Fermi velocities of crystals that contain copper from calculation

The table lists the Fermi velocities of 16 crystals that contain copper, calculated with rev-vdW-DF2 in VASP. All calculations start from structures relaxed with PBEsol. Only the chemical formula is needed for the mean atomic mass, so it is not a result of the calculations.

| crystal | structure | mean Fermi velocity (×10⁵ m/s) | mean atomic mass (u) |
|---|---|---|---|
| Al2Cu | antifluorite | 11.498 | 39.17 |
| Al2CoCu | P4/mmm | 4.475 | 44.11 |
| CuRuBC | Amm2 | 3.510 | 46.86 |
| AlCoNiCu | P4mm | 2.416 | 52.04 |
| NiCu | R-3m | 3.943 | 61.12 |
| NiCu | P4/mmm | 2.899 | 61.12 |
| CoCu | R-3m | 3.350 | 61.24 |
| CoCu | CsCl type | 3.157 | 61.24 |
| CoCu | C2/m | 2.962 | 61.24 |
| AlNiCuMo | P4mm | 4.645 | 61.29 |
| AlNiCuRu | P4mm | 2.934 | 62.57 |
| ZnCu | R-3m | 11.767 | 64.46 |
| NbCoCuAg | Pmmm | 3.496 | 80.81 |
| AlNiCuIr | P4mm | 3.168 | 85.36 |
| CoNiCuPt | Pmmm | 2.277 | 94.06 |
| InCuSn2 | P-3m1 | 9.274 | 103.95 |

Within this set, knowing the Fermi velocity of a crystal says little about its mean atomic mass. The highest Fermi velocity belongs to ZnCu (11.767 ×10⁵ m/s). The lowest belongs to CoNiCuPt (2.277 ×10⁵ m/s). The 7 crystals that contain cobalt have a mean Fermi velocity of 3.162 ×10⁵ m/s. For the others, the mean is 5.960 ×10⁵ m/s.